**Computed formation energy and band gap on the k-point mesh for crystals that contain strontium**

For 10 crystals that contain strontium, the formation energy and band gap on the k-point mesh were calculated with PBE+U, using VASP, and are collected in the table. Zero stands for any gap under 0.1 eV. Values of mean atomic mass are taken from the formula and were not calculated.

| crystal | structure | mean atomic mass (u) | formation energy (eV/atom) | gap on the k-point mesh (eV) |
|---|---|---|---|---|
| Sr2GaNiF9 | P2_1 | 36.5 | −3.40 | 4.9 |
| Sr2TiCrO6 | P1 | 37.1 | −3.07 | 0.1 |
| Ba4SrV5O15 | P1 | 45.3 | −2.89 | 0.8 |
| SrLa2Fe2O7 | I4mm | 49.1 | −2.88 | 2.8 |
| SrMn2P2O8 | P-3 | 29.8 | −2.81 | 3.9 |
| Sr3V2TlO8 | Aem2 | 49.8 | −2.65 | 0.0 |
| Sr3V4CdO12 | P4/mmm | 38.6 | −2.65 | 0.3 |
| Sr3FeSbO6 | R-3c | 48.8 | −2.44 | 0.0 |
| SrV2Ru2O9 | Cmc2_1 | 38.3 | −1.99 | 0.0 |
| Sr2EuCu8Pb3 | Pnnm | 104.1 | −0.07 | 0.0 |

- The 4 crystals that contain vanadium have a mean band gap on the k-point mesh of 0.3 eV, against 1.9 eV for the remaining crystals.
- In general, the formation energy is lower where the band gap on the k-point mesh is larger.
- One exception is given by SrMn2P2O8 and Sr2TiCrO6, with values of band gap on the k-point mesh of 3.9 eV and 0.1 eV and values of formation energy of −2.81 eV/atom and −3.07 eV/atom. Here the crystal with the larger band gap on the k-point mesh, SrMn2P2O8, has the higher formation energy.